### Calculated volume per atom, band gap and density for crystals of space group P3m1

Listed are 19 crystals of space group P3m1 with their volume per atom, band gap and density, as calculated with PBEsol in ABINIT 10.8.3. Mean atomic masses follow from the chemical formulas and are not results of the calculations.

| crystal | volume per atom (Å³) | band gap (eV) | density (g/cm³) | mean atomic mass (u) |
|---|---|---|---|---|
| Al2GaSb3 | 29.0 | 0.49 | 4.7 | 81.5 |
| Zn2Cd2TeSe2S | 25.7 | 0.00 | 5.4 | 84.1 |
| AlGaSbAs | 25.7 | 0.25 | 4.7 | 73.3 |
| Cd2HgS3 | 25.0 | 0.32 | 5.8 | 86.9 |
| Ga2InAs3 | 24.5 | 0.00 | 5.4 | 79.8 |
| MgCd2S3 | 24.0 | 1.48 | 4.0 | 57.6 |
| Zn2CdTeS2 | 23.9 | 0.20 | 5.0 | 72.5 |
| Si2GeSn | 23.9 | 0.00 | 4.3 | 61.9 |
| Si3Sn | 23.3 | 0.00 | 3.6 | 50.7 |
| Al2GaSbP2 | 23.0 | 0.00 | 3.7 | 51.2 |
| Al2GaAs3 | 22.8 | 1.06 | 4.2 | 58.1 |
| BaAlGeH | 20.8 | 0.64 | 4.8 | 59.5 |
| Al2GaP3 | 20.3 | 1.42 | 2.9 | 36.1 |
| AlGa3P4 | 20.2 | 1.34 | 3.7 | 45.0 |
| LuCuIN | 19.4 | 1.14 | 8.1 | 94.9 |
| SrGaGeH | 18.6 | 0.40 | 5.2 | 57.7 |
| GaSiPbH | 17.9 | 0.00 | 7.1 | 76.5 |
| GaIn3N4 | 14.5 | 0.00 | 6.8 | 58.8 |
| Al4InBN6 | 10.5 | 1.24 | 4.2 | 26.5 |

The mean atomic mass and the density largely follow each other: a higher mean atomic mass usually comes with a higher density. One exception is Al2GaSb3 compared with GaIn3N4: its mean atomic mass is higher (81.5 u against 58.8 u), but its density is lower (4.7 g/cm³ against 6.8 g/cm³).

The larger volume per atom of Al2GaSb3, 29.0 Å³ against 14.5 Å³ for GaIn3N4, explains why it is less dense than GaIn3N4 although its atoms are heavier. The mean atomic mass of Al2GaAs3 (58.1 u) is close to that of GaIn3N4 (58.8 u), yet their density differs clearly, 4.2 g/cm³ against 6.8 g/cm³.